### Calculated band gaps of crystals of space group P4/mmm

For 11 crystals of space group P4/mmm, the table gives the band gaps obtained from PBEsol0 calculations in VASP 6.6.1. All calculations start from structures previously relaxed with r2SCAN. Mean atomic masses in the table follow directly from the formulas and are not results of the calculations.

```
crystal    mean atomic mass (u)  band gap (eV)
Ca2ScTaO6                    40          3.906
ScTaPb2O6                    74          3.815
SrTiAl2O6                    29          1.917
Mg2TeSe                      64          2.027
Sc5InN6                      35          1.789
YSc5N6                       33          1.540
Sc5GaN6                      32          1.726
Sr2ScTaO6                    50          3.282
Sc5AlN6                      28          1.627
SrTi2PbO6                    49          3.913
Ba2ZrTiO6                    51          4.432
```

Where the mean atomic mass is higher, the band gap is usually larger too. The tendency does not hold for Mg2TeSe and Ca2ScTaO6. Of the two, Mg2TeSe has the higher mean atomic mass (64 u against 40 u), while its band gap is smaller: 2.027 eV against 3.906 eV.

The band gap ranges from 1.540 eV for YSc5N6 to 4.432 eV for Ba2ZrTiO6. Along the series Sc5AlN6 1.627 eV, Sc5GaN6 1.726 eV, Sc5InN6 1.789 eV, where one element moves down its group, the band gap rises at each step. Averaged over the 6 crystals that contain oxygen, the band gap comes to 3.544 eV. For the others the mean is 1.742 eV.